Calculated Poisson's ratio, minimum optical phonon frequency, density and Debye temperature of crystals that contain lead

The Poisson's ratio, minimum optical phonon frequency, density and Debye temperature of 6 crystals that contain lead are listed in the table below. All values were calculated with PBE in VASP 6.6.1.

| crystal | Poisson's ratio | min. optical phonon at Γ (cm⁻¹) | density (g/cm³) | elastic Debye temperature (K) |
|---|---|---|---|---|
| MoPb2 (P6_222) | 0.313 | 43 | 12.5 | 205.09 |
| HfPbO3 (cubic perovskite) | 0.277 | -104 | 10.1 | 402.62 |
| Pb6SeS5 (C2/m) | 0.261 | 27 | 7.5 | 217.87 |
| Pb5Se4S (Immm) | 0.258 | -36 | 7.8 | 201.66 |
| SnPb4Se5 (I4/mmm) | 0.256 | -48 | 7.5 | 205.04 |
| HfAl2PbO6 (P4/mmm) | 0.245 | -220 | 8.6 | 564.28 |

The Poisson's ratio is highest for MoPb2 (0.313) and lowest for HfAl2PbO6 (0.245). Crystals with a higher minimum optical phonon frequency tend to have a higher Poisson's ratio as well. The tendency does not hold for Pb5Se4S and HfPbO3. With a minimum optical phonon frequency of -36 cm⁻¹, Pb5Se4S exceeds HfPbO3 (-104 cm⁻¹), but its Poisson's ratio, 0.258, is lower than that of HfPbO3, 0.277. By convention, imaginary phonon frequencies are reported here with a negative sign. Any such value means that the structure is not stable in this form.